## Calculated minimum direct gaps for crystals that contain silicon

For 17 crystals that contain silicon, the table gives the minimum direct gaps. These values come from calculations with MS2, carried out in VASP. The geometry of each crystal comes from an earlier relaxation with PBEsol. The mean atomic mass comes straight from the formula and is not an outcome of the calculations.

| crystal | minimum direct gap (eV) | mean atomic mass (u) |
|---|---|---|
| MgAg2SiS4 (I-4) | 2.4 | 49.5 |
| Fe4Si3Ge (R3) | 0.6 | 47.5 |
| Si3Ge2 (Imm2) | 1.1 | 45.9 |
| Si4PbC5 (I-4) | 2.7 | 38.0 |
| TiSiSn2O8 (P3m1) | 3.4 | 36.8 |
| SnSiO4 (Cmmm) | 2.5 | 35.1 |
| Si3Ge2C3 (Fmm2) | 0.7 | 33.2 |
| HfSi5N8 (I-4) | 3.8 | 30.8 |
| Si4SnC5 (I-4) | 2.4 | 29.1 |
| Si2GeN4 (Pm) | 4.0 | 26.4 |
| Sc2Si2O7 (C2/m) | 5.2 | 23.5 |
| TiSiO4 (C2) | 4.4 | 23.3 |
| TiSi2O6 (C2) | 4.7 | 22.2 |
| Mg2TiSiO6 (R3) | 3.9 | 22.1 |
| Si3N4 (P6_3/m) | 5.0 | 20.0 |
| SiO2 (fluorite) | 2.4 | 20.0 |
| SiO2 (rutile) | 6.0 | 20.0 |

As a rule, though not a strict one, the crystals with a larger minimum direct gap are those with a lower mean atomic mass. The tendency does not always hold. For Si2GeN4 the minimum direct gap is 4.0 eV, for SiO2 (fluorite) it is 2.4 eV. The mean atomic mass of Si2GeN4 is 26.4 u, which is higher than the 20.0 u of SiO2 (fluorite). Likewise, when we compare TiSiSn2O8 with Si4SnC5, TiSiSn2O8 has the larger minimum direct gap of the two, at 3.4 eV versus 2.4 eV, whereas its mean atomic mass, 36.8 u, is higher than that of Si4SnC5, which is 29.1 u. Of all the crystals listed, SiO2 (rutile) has the largest minimum direct gap (6.0 eV) and Fe4Si3Ge the smallest (0.6 eV). Averaged over the 4 crystals that contain germanium, the minimum direct gap comes to 1.6 eV. For the remaining crystals the mean is 3.8 eV.